## A computational survey of Poisson's ratio, density of states near the Fermi level, elastic constant C33 and elastic constant C13 in crystals that contain tellurium

Calculated values of the Poisson's ratio, density of states near the Fermi level, elastic constant C33 and elastic constant C13 are presented for 11 crystals that contain tellurium. The calculations were carried out with the unnamed plane-wave code at the rVV10 level.

```
crystal            Poisson's ratio  DOS within 0.2 eV of the Fermi level (states/eV per atom)  C33 (GPa)  C13 (GPa)
Ta5Te2 (I4/mmm)             0.3106                                                        0.7         76       33.6
Sn3Te5Se (R3)               0.4057                                                        0.6         58       37.5
NbTe2 (P6_3/mmc)            0.2990                                                        1.1         56       14.6
ReTeS (R3m)                 0.3391                                                        0.9         55       30.7
Pt2TeSe2S (P3m1)            0.2682                                                        0.3         42       36.2
In2Ge2Te5 (P-3m1)           0.3059                                                        0.3         42       21.2
Zr3Te5Se (R3)               0.2292                                                        0.3         40       13.1
Hf2Te3Se (P3m1)             0.3005                                                        0.2         39       12.6
Hf3Te5Se (R3)               0.2245                                                        0.2         38       12.3
Ti2Te2C (I4/mmm)            0.2600                                                        0.9         36       16.6
MnGeTe3 (R-3)               0.3092                                                        0.5         33       18.7
```

Across the table, the elastic constant C13 spans from 12.3 GPa in Hf3Te5Se up to 37.5 GPa in Sn3Te5Se. A higher Poisson's ratio is, for the most part, accompanied by a higher elastic constant C13.

Comparing MnGeTe3 with Pt2TeSe2S illustrates a departure from the trend. With a Poisson's ratio of 0.3092 against 0.2682, MnGeTe3 might be expected to follow the pattern, yet its elastic constant C13 of 18.7 GPa is lower than the 36.2 GPa found for Pt2TeSe2S. A further exception is found for Hf2Te3Se and Ti2Te2C: Hf2Te3Se has the higher Poisson's ratio of the two (0.3005 against 0.2600), yet its elastic constant C13 (12.6 GPa) is lower than that of Ti2Te2C (16.6 GPa). Ta5Te2 and MnGeTe3 have nearly the same Poisson's ratio (0.3106 and 0.3092) but clearly different values of the elastic constant C13 (33.6 GPa and 18.7 GPa).